The following table holds calculated values. It gives the mean nearest-neighbour distance, minimum optical phonon frequency and maximum zone-centre phonon frequency without LO shift for 16 crystals of two elements. The calculations used PET-OMat-S in UPET 0.3.1. The formula of each crystal gives its mean atomic mass. No calculation is involved in that value.

| crystal | structure | mean atomic mass (u) | mean nearest-neighbour distance (Å) | min. optical phonon at Γ (cm⁻¹) | max. phonon at Γ, no LO shift (cm⁻¹) |
|---|---|---|---|---|---|
| TiO2 | C2/m | 26.62 | 1.87 | 115.53 | 820.2 |
| Ta3C2 | P6_3/mmc | 113.37 | 2.18 | -57.98 | 656.6 |
| AlP | Pa-3 | 28.98 | 2.34 | 130.56 | 427.7 |
| CeAl4 | I4/mmm | 49.61 | 2.72 | 105.58 | 387.5 |
| Al7Ag | P-6m2 | 37.09 | 2.85 | 12.60 | 303.7 |
| FeNi6 | C2/m | 58.29 | 2.48 | 133.81 | 285.4 |
| Cu8W | I4/mmm | 76.91 | 2.49 | -63.82 | 258.8 |
| Co6W | I4/mmm | 76.78 | 2.48 | 88.33 | 245.0 |
| Fe2Pd | P-3m1 | 72.70 | 2.60 | -34.55 | 244.2 |
| Fe4Rh | R-3m | 65.26 | 2.47 | 79.16 | 244.2 |
| NbMo | Cmm2 | 94.43 | 2.75 | 60.63 | 235.1 |
| TaCu | P4/mmm | 122.25 | 2.75 | 159.66 | 203.1 |
| Cu3Au2 | C2/m | 116.92 | 2.63 | 65.05 | 201.1 |
| NaCl | P6_3/mmc | 29.22 | 2.76 | 81.31 | 180.3 |
| NaSb | P4/mmm | 72.38 | 3.31 | 105.54 | 172.4 |
| CaLa5 | C2/m | 122.44 | 3.70 | 28.61 | 143.6 |

TiO2 has the highest maximum zone-centre phonon frequency without LO shift in the table, at 820.2 cm⁻¹. CaLa5 has the lowest, at 143.6 cm⁻¹. In most cases, the crystal with the larger mean nearest-neighbour distance has the lower maximum zone-centre phonon frequency without LO shift. CeAl4 and Fe4Rh form an exception. CeAl4 has the larger mean nearest-neighbour distance of the two, with 2.72 Å against 2.47 Å. Its maximum zone-centre phonon frequency without LO shift, however, is higher, with 387.5 cm⁻¹ against 244.2 cm⁻¹. Read the negative values in this table as imaginary frequencies. A structure with an imaginary frequency is not stable in the form given here.